Point defects in crystals that contain chlorine: computed change in volume per atom and maximum gap near the Fermi level

For 10 point defects in crystals that contain chlorine, the change in volume per atom and maximum gap near the Fermi level were calculated with r2SCAN+D3(BJ) using VASP 6.6.1, and the results are collected in the following table.

```
crystal    crystal structure                      defect  change in volume (%)  max. gap near the Fermi level (eV)
BeCl2                   Ibam                      25% Se                   2.8                                 4.1
ZrCl4                   P2/c  Se-doped, cell of 30 atoms                   1.1                                 1.6
MgZnCl4                P-4m2                    3.12% Se                   0.6                                 2.6
Sn2AsPCl2                 Pm                       25% S                   0.5                                 1.6
ScCl3                    R-3                    12.5% Zr                   0.3                                 3.6
NbCl3O               P-42_1m                     12.5% N                   0.0                                 1.4
BiSCl                   Pnma                       25% P                  -0.3                                 1.5
ZnCd2Cl6               P-3m1                    12.5% Ga                  -0.4                                 2.4
CuBiSCl2                Cmcm                    16.7% Zr                  -0.8                                 0.4
AgBiSCl2                Cmcm  Ge-doped, cell of 30 atoms                  -1.8                                 1.4
```

With 4.1 eV, BeCl2 with 25% Se shows the largest maximum gap near the Fermi level of the set, whereas CuBiSCl2 with 16.7% Zr, at 0.4 eV, shows the smallest maximum gap near the Fermi level. Where the maximum gap near the Fermi level is larger, the change in volume per atom is mostly larger too. Compared with Se-doped ZrCl4, ScCl3 with 12.5% Zr has the larger maximum gap near the Fermi level (3.6 eV against 1.6 eV). Even so, its change in volume per atom is smaller: 0.3 % against 1.1 %. Likewise, ZnCd2Cl6 with 12.5% Ga has a larger maximum gap near the Fermi level than NbCl3O with 12.5% N (2.4 eV versus 1.4 eV), while its change in volume per atom is smaller, with -0.4 % for ZnCd2Cl6 with 12.5% Ga against 0.0 % for NbCl3O with 12.5% N. Taken on their own, the 3 crystals that contain sulfur give a mean maximum gap near the Fermi level of 1.1 eV, against 2.5 eV for the rest.